Results for crystals that contain silicon: density of states near the Fermi level and formation energy

This table holds calculated values of density of states near the Fermi level and formation energy for 16 crystals that contain silicon. The calculations used LDA and were run in VASP. Mean atomic masses are taken from the formulas and do not depend on the calculations.

```
crystal      structure  DOS within 0.2 eV of the Fermi level (states/eV per atom)  mean atomic mass (u)  formation energy (eV/atom)
Pt4Si3Ge            Pm                                                       0.23                117.15                     -0.6735
PdIrSi           P-62m                                                       0.62                108.91                     -0.5646
NiPdPt2Si2        R-3m                                                       0.48                101.91                     -0.3836
TaW3Si5             Cm                                                       0.37                 96.99                     -0.3205
SiGe3Sn2          P3m1                                                       0.06                 80.57                      0.0842
Mg2PtSi       P6_3/mmc                                                       0.24                 67.94                     -0.6686
Ta2V2SiC3          R3m                                                       0.57                 65.99                     -0.5220
Zr3Si2          P4/mbm                                                       0.74                 65.97                     -0.9601
NbWSi4            C2/m                                                       0.26                 64.85                     -0.4958
SiGe2           I4/mmm                                                       0.46                 57.78                      0.3766
Ni2SiGe         P2_1/m                                                       0.28                 54.53                     -0.4955
NbMo2Si6          C222                                                       0.28                 50.37                     -0.5776
NbMoSi4           Cmmm                                                       0.29                 50.20                     -0.5472
Ti2Si3Sn2C3        R3m                                                       0.47                 45.34                      0.2990
ZrTiSiN            R3m                                                       0.52                 45.30                     -1.3230
NiSi              Pnma                                                       0.26                 43.39                     -0.6066
```

We find no clear link between the density of states near the Fermi level and the formation energy for this set of crystals. Crystals that contain germanium (4 in the table) reach a mean density of states near the Fermi level of 0.26 states/eV per atom, compared with 0.42 states/eV per atom for the rest.